Calculated maximum atomic spin moment and formation energy of crystals that contain lithium

Using PBE as implemented in VASP, we computed the maximum atomic spin moment and formation energy of 10 crystals that contain lithium. The table below summarizes these values. The mean atomic mass is included for reference and is obtained from the formula alone, not from the calculations.

```
crystal     structure  mean atomic mass (u)  max. spin moment of an atom (μB)  formation energy (eV/atom)
LiCo6Ge6       P6/mmm                 61.26                              0.00                      -0.262
Li2FeRh2C2       Pbam                 42.80                              0.00                       0.066
Li2CoSn         P-3m1                 47.88                              0.66                      -0.094
CsLiCuF4       P4/mmm                 39.91                              0.71                      -2.189
Li2Fe12P7         P-6                 42.90                              1.28                      -0.535
LiAl2FeNi2         Pm                 39.02                              2.18                      -0.344
LiMn2S4        spinel                 35.01                              2.52                      -0.754
Li2Mn3CuO8       R-3m                 26.45                              2.72                      -1.689
Li2Mn3CdO8       R-3m                 29.94                              2.80                      -1.749
LiGdSO         P4/nmm                 53.06                              6.77                      -2.434
```

The maximum atomic spin moment and the formation energy largely run against each other, so a larger maximum atomic spin moment mostly comes with a lower formation energy. Compare LiMn2S4 with CsLiCuF4. The maximum atomic spin moment is larger for LiMn2S4 (2.52 μB against 0.71 μB), but the formation energy of LiMn2S4 is higher (-0.754 eV/atom against -2.189 eV/atom). The mean maximum atomic spin moment is 4.10 μB among the 3 crystals that contain oxygen and 1.05 μB among the rest.